## Density, band gap, lattice parameter c and mean nearest-neighbour distance of crystals of space group P3m1 that contain fluorine

For 11 crystals of space group P3m1 that contain fluorine we calculated the density, band gap, lattice parameter c and mean nearest-neighbour distance with PBEsol, using GPAW 26.7.0, and the results are collected in the following table.

<table>
<tr><th>crystal</th><th>density (g/cm³)</th><th>band gap (eV)</th><th>c (Å)</th><th>mean nearest-neighbour distance (Å)</th></tr>
<tr><td>Hg2AsF</td><td>9.026</td><td>0.0</td><td>6.354</td><td>2.4842</td></tr>
<tr><td>CsNaSnF6</td><td>4.085</td><td>5.3</td><td>4.818</td><td>2.1285</td></tr>
<tr><td>CsKSnF6</td><td>4.266</td><td>5.5</td><td>4.854</td><td>2.1952</td></tr>
<tr><td>CsRbHfF6</td><td>5.148</td><td>7.3</td><td>4.899</td><td>2.2265</td></tr>
<tr><td>CsTiTlF6</td><td>5.171</td><td>4.1</td><td>5.111</td><td>2.1124</td></tr>
<tr><td>CsHfTlF6</td><td>6.370</td><td>5.8</td><td>4.887</td><td>2.2076</td></tr>
<tr><td>CsTlSnF6</td><td>5.563</td><td>4.9</td><td>5.180</td><td>2.1850</td></tr>
<tr><td>CsRbSnF6</td><td>4.611</td><td>5.6</td><td>4.911</td><td>2.2156</td></tr>
<tr><td>CsKHfF6</td><td>4.786</td><td>7.2</td><td>4.857</td><td>2.2020</td></tr>
<tr><td>RbKGeF6</td><td>3.808</td><td>6.0</td><td>4.762</td><td>2.0626</td></tr>
<tr><td>CsRbZrF6</td><td>4.274</td><td>7.1</td><td>4.887</td><td>2.2254</td></tr>
</table>

Of the crystals in the table, Hg2AsF has the largest lattice parameter c, at 6.354 Å, and RbKGeF6 has the smallest lattice parameter c, at 4.762 Å. The lattice parameter c and the density mostly rise together here.

The tendency does not hold everywhere. Compare CsRbSnF6 and CsHfTlF6: the lattice parameter c is 4.911 Å for CsRbSnF6 and 4.887 Å for CsHfTlF6, while the density is 4.611 g/cm³ for CsRbSnF6 and 6.370 g/cm³ for CsHfTlF6, so the density of CsRbSnF6 is lower. Replacing one element by heavier members of its group, CsNaSnF6 4.818 Å, CsKSnF6 4.854 Å, CsRbSnF6 4.911 Å, raises the lattice parameter c each time.

One should expect the band gaps obtained with PBEsol to fall below the measured values in most cases. Whether all of these crystals can be made is not something these calculations can answer, and some of them have so far only been described on paper.